# Crystals of space group Pnma: density and net spin moment per atom

Using VASP with PBEsol, we computed the density and net spin moment per atom of 14 crystals of space group Pnma. The table summarizes the results.

| crystal | density (g/cm³) | net moment per atom (μB) |
|---|---|---|
| MnIrSi | 11.268 | 1.12 |
| MnCoP | 7.403 | 0.96 |
| VPtSi | 10.971 | 0.29 |
| CrCoP | 7.309 | 0.53 |
| Co2Ge | 9.516 | 0.26 |
| MnHO2 | 4.243 | 1.00 |
| LaVO3 | 6.727 | 0.40 |
| YCrO3 | 5.838 | 0.60 |
| MnAs | 7.954 | 0.80 |
| Co3C | 8.958 | 0.70 |
| Co2As | 9.393 | 0.10 |
| MnNiSi | 6.827 | 0.90 |
| LaFeO3 | 7.208 | 0.58 |
| LaCrO3 | 6.861 | 0.60 |

In this set, the density is highest for MnIrSi (11.268 g/cm³) and lowest for MnHO2 (4.243 g/cm³). In this table, density and net spin moment per atom show no clear relation. The density of MnCoP is 7.403 g/cm³ and that of CrCoP is 7.309 g/cm³, nearly equal, but the net spin moments per atom differ clearly, 0.96 μB versus 0.53 μB. For the 5 crystals that contain oxygen, the mean density is 6.175 g/cm³, compared with 8.844 g/cm³ for all other entries.